Longitudinal speed of sound, density, bulk modulus and Debye temperature, crystals that contain oxygen

The table lists longitudinal speed of sound, density, bulk modulus and Debye temperature for 12 crystals that contain oxygen, calculated with PBE+D3(BJ) in the unnamed plane-wave code.

| crystal | structure | longitudinal speed of sound (km/s) | density (g/cm³) | bulk modulus (GPa) | elastic Debye temperature (K) |
|---|---|---|---|---|---|
| Mg2SiSnO6 | R3 | 7.8 | 4.81 | 165 | 683.42 |
| ZnCdSn2O6 | R3 | 5.3 | 6.85 | 139 | 361.19 |
| ZnO | zinc blende | 5.8 | 5.61 | 136 | 383.27 |
| SiPbO3 | Cmcm | 5.3 | 8.40 | 130 | 445.68 |
| ZnO | P4_2/mnm | 5.6 | 5.36 | 125 | 355.01 |
| YBiS2O | P4/nmm | 4.4 | 5.96 | 72 | 278.76 |
| CuBiO2 | P4mm | 3.3 | 8.92 | 69 | 211.76 |
| ZnSnO2 | Pm | 3.6 | 5.43 | 47 | 231.49 |
| CdBiBrO2 | P2_1/m | 3.1 | 7.12 | 45 | 190.27 |
| Cd2Bi2BrClO4 | Pm | 3.1 | 6.93 | 45 | 197.40 |
| MgSnO2 | Pm | 3.9 | 4.28 | 39 | 278.17 |
| CsRb5O6 | Imm2 | 3.2 | 3.95 | 27 | 182.81 |

Bulk modulus is highest for Mg2SiSnO6 (165 GPa) and lowest for CsRb5O6 (27 GPa). Crystals with a higher bulk modulus mostly have a higher Debye temperature, with some exceptions. Compare ZnCdSn2O6 and SiPbO3. ZnCdSn2O6 has a higher bulk modulus (139 GPa vs 130 GPa), but its Debye temperature is lower: 361.19 K vs 445.68 K. The same holds for CuBiO2 and MgSnO2, with 69 GPa and 39 GPa for bulk modulus, and 211.76 K and 278.17 K for Debye temperature. So CuBiO2 combines the higher bulk modulus with the lower Debye temperature.